**Surface energy and mean nearest-neighbour distance of films that contain zirconium**

Below are surface energy and mean nearest-neighbour distance for 17 films that contain zirconium. All values come from PET-OMat-S calculations run in UPET 0.3.1.

| crystal | crystal structure | film | surface energy (J/m²) | mean nearest-neighbour distance (Å) |
|---|---|---|---|---|
| ZrHfSe4(11-20) | R-3m | 4.9 Å | -0.18 | 2.636 |
| ZrHfS4(010) | P2_1/c | 6.3 Å | 0.28 | 2.438 |
| ZrSeS(110) | Imma | 10.7 Å | 0.40 | 2.531 |
| ZrSiC2(10-10) | P6_3mc | 14.2 Å | 0.61 | 1.956 |
| ZrSe2(100) | Pca2_1 | 6.7 Å | 0.62 | 2.573 |
| ZrTiO4(010) | Pc | 9.9 Å | 0.62 | 1.908 |
| ZrGeO4(100) | I-4m2 | 3.9 Å | 0.65 | 1.882 |
| CaZrPN(11-20) | R3m | 7.1 Å | 0.87 | 2.254 |
| Zr2Al(11-20) | P6_3/mmc | 4.9 Å | 1.50 | 2.908 |
| ZrSi2(001) | Cmcm | 9.1 Å | 1.53 | 2.549 |
| Zr2NiPt(010) | Amm2 | 6.7 Å | 1.62 | 2.629 |
| ZrSiGe(110) | F222 | 8.9 Å | 1.72 | 2.645 |
| Zr3HfN4(100) | Imm2 | 7.9 Å | 1.95 | 2.160 |
| ZrHfN2(11-20) | P-6m2 | 4.7 Å | 2.00 | 2.089 |
| ZrO2(010) | P2_1/c | 7.9 Å | 2.19 | 2.034 |
| ZrTiN2(11-20) | R-3m | 4.7 Å | 2.54 | 2.122 |
| ZrTi2WC4(11-20) | R-3m | 6.2 Å | 2.88 | 2.061 |

Compared crystal by crystal, mean nearest-neighbour distance and surface energy follow no recognizable pattern.